The table lists the change in volume per atom and distance to the site's neighbours of 7 point defects in crystals that contain zinc, as calculated with PBEsol in VASP.

```
crystal	crystal structure	defect	change in volume (%)	mean distance to neighbours (Å)
Zn7HgTe8	Pm	7.14% B	-1.599	2.390
Zn3SeS2	R3	Cu-doped, cell of 24 atoms	-1.215	2.290
Rb2Zn3GeAs4	C222	12.5% S	0.399	2.515
ZnCd2Te3	I-4m2	V-doped, cell of 30 atoms	0.456	2.685
Ti2ZnCuSi4	P-4m2	25% Ta	0.796	2.752
Zn3Te2S	P3m1	25% Sb	2.595	2.621
Zn3CdSe2S2	P3m1	16.7% In	4.721	2.712
```

Among these crystals, the change in volume per atom of Zn3CdSe2S2 with 16.7% In is the largest, at 4.721 %. That of Zn7HgTe8 with 7.14% B is the smallest, at -1.599 %. The distance to the site's neighbours broadly follows the change in volume per atom: where the change in volume per atom is larger, the distance to the site's neighbours is mostly larger too. One exception concerns Cu-doped Zn3SeS2 and Zn7HgTe8 with 7.14% B. The change in volume per atom is larger for Cu-doped Zn3SeS2 (-1.215 %) than for Zn7HgTe8 with 7.14% B (-1.599 %), while the distance to the site's neighbours of Cu-doped Zn3SeS2, at 2.290 Å, is smaller than that of Zn7HgTe8 with 7.14% B, at 2.390 Å. Among the crystals listed, 3 contain sulfur. Their mean change in volume per atom is 2.034 %, compared with 0.013 % for the rest.